For 10 crystals of space group P3m1, the following table gives the Debye temperature, maximum zone-centre phonon frequency without LO shift, Young's modulus and density as calculated with PET-OMat-S in UPET.

| crystal | elastic Debye temperature (K) | max. phonon at Γ, no LO shift (cm⁻¹) | Young's modulus (GPa) | density (g/cm³) |
|---|---|---|---|---|
| MgCdSnS3 | 304.23 | 277.2 | 76.4 | 4.57 |
| Co6Ni2SiGe3 | 316.29 | 355.4 | 108.8 | 8.69 |
| CoNi2PtSi2 | 351.76 | 386.8 | 156.9 | 10.03 |
| Ni3PtSiGe | 311.86 | 347.9 | 134.5 | 10.59 |
| Si5Ge7 | 416.66 | 464.3 | 123.3 | 4.03 |
| Co2AgIr | 328.82 | 281.6 | 186.7 | 12.70 |
| Co2Ni6Si3Ge | 400.42 | 384.4 | 152.0 | 7.82 |
| HfSi2C3 | 504.66 | 839.6 | 195.2 | 6.06 |
| GaB2Sb2As | 302.85 | 607.7 | 90.1 | 5.68 |
| MnCoNi2 | 472.51 | 279.7 | 221.6 | 8.90 |

As a rule of thumb, the Debye temperature tends to be higher where the Young's modulus is higher. There are exceptions. Co2AgIr goes against this: its Young's modulus is higher than that of Si5Ge7 (186.7 GPa against 123.3 GPa), yet its Debye temperature is lower (328.82 K against 416.66 K). The Debye temperature ranges from 302.85 K for GaB2Sb2As up to 504.66 K for HfSi2C3.

Not all of these crystals are known to be makeable. Calculations like these cannot show that, and some of the crystals exist only on paper.